Calculations with AM05 in ABINIT 10.8.3 provide the effective hole mass and band gap of 10 crystals of three elements, which are given in the table below.

```
crystal                    hole mass (mₑ)  band gap (eV)
BaNaF3 (cubic perovskite)            2.09          6.124
Li2CN2 (I4/mmm)                      1.14          3.849
SrMgO2 (P4/mmm)                      1.04          1.891
HfSiC2 (P3m1)                        0.91          1.196
SrCaO2 (R-3m)                        0.84          3.344
GaAlN2 (P3m1)                        0.71          2.850
TaIrGe (half-Heusler)                0.65          0.893
Li2P2C (I4/mmm)                      0.31          0.951
Al3AsP2 (Imm2)                       0.31          1.412
ScAgSe2 (P-3m1)                      0.24          0.439
```

- As the effective hole mass increases, the band gap mostly increases too.
- Compare SrMgO2 with SrCaO2. The effective hole mass is larger for SrMgO2 (1.04 mₑ, against 0.84 mₑ), while the band gap of SrMgO2 is smaller (1.891 eV, against 3.344 eV).
- The effective hole mass ranges from 0.24 mₑ for ScAgSe2 to 2.09 mₑ for BaNaF3.